**Poisson's ratio, transverse speed of sound, elastic constant C13 and mean nearest-neighbour distance for crystals of space group R-3m that contain silicon**

11 crystals of space group R-3m that contain silicon, each with its Poisson's ratio, transverse speed of sound, elastic constant C13 and mean nearest-neighbour distance. The numbers come from my PET-OMat-S calculations in UPET 0.3.1.

| crystal | Poisson's ratio | transverse speed of sound (km/s) | C13 (GPa) | mean nearest-neighbour distance (Å) |
|---|---|---|---|---|
| ZnFe6Si | 0.2710 | 2.699 | 18 | 2.41 |
| TiNiSi4 | 0.2760 | 3.957 | 73 | 2.38 |
| ZrNiSi4 | 0.2787 | 3.713 | 63 | 2.40 |
| Ti2SiC | 0.2790 | 4.362 | 88 | 2.27 |
| HfNiSi4 | 0.2907 | 3.230 | 71 | 2.39 |
| Hf5SiN8 | 0.3122 | 3.018 | 125 | 2.05 |
| InFe6Si | 0.3287 | 2.478 | 65 | 2.39 |
| NbVSi2 | 0.3555 | 3.049 | 128 | 2.48 |
| Ta2NiRuSi2 | 0.3571 | 2.292 | 129 | 2.51 |
| NiPdSi4 | 0.3877 | 2.490 | 104 | 2.39 |
| Ta2SiC | 0.4235 | 1.637 | 176 | 2.32 |

Crystals with a higher Poisson's ratio mostly have a higher elastic constant C13 too. One exception: InFe6Si has a higher Poisson's ratio than Ti2SiC, 0.3287 against 0.2790, but its elastic constant C13 is lower, 65 GPa against 88 GPa.